**Crystals of space group Imm2: refractive index and minimum direct gap**

The table lists the refractive index and minimum direct gap of 14 crystals of space group Imm2, calculated with PBEsol in VASP 6.6.1.

| crystal | long-wavelength refractive index | minimum direct gap (eV) |
|---|---|---|
| Na2LiN3O6 | 1.556 | 2.26 |
| Si2N2O | 1.837 | 4.75 |
| LaYAl2O6 | 2.120 | 4.10 |
| LaScAl2O6 | 2.150 | 3.70 |
| CaSc2TiO6 | 2.175 | 2.87 |
| BaSrZr2O6 | 2.194 | 3.58 |
| BaSi6N8 | 2.194 | 3.58 |
| MgCd2S3 | 2.323 | 1.68 |
| CaZn2SeS2 | 2.377 | 1.80 |
| Zn3SeS2 | 2.548 | 1.71 |
| In2B3N5 | 2.604 | 1.34 |
| ZrTiPb2O6 | 2.627 | 2.71 |
| LuScInN3 | 3.098 | 1.46 |
| AlGa4AsP4 | 3.258 | 1.36 |

A larger minimum direct gap usually goes together with a lower refractive index in this table. One exception is ZrTiPb2O6. Its minimum direct gap is larger than that of MgCd2S3 (2.71 eV against 1.68 eV), but its refractive index, 2.627, is higher than that of MgCd2S3, 2.323. The same kind of exception occurs for BaSrZr2O6 and Na2LiN3O6. Although BaSrZr2O6 has the larger minimum direct gap of the two (3.58 eV against 2.26 eV), its refractive index is higher: 2.194 against 1.556. The minimum direct gap is largest for Si2N2O (4.75 eV) and smallest for In2B3N5 (1.34 eV).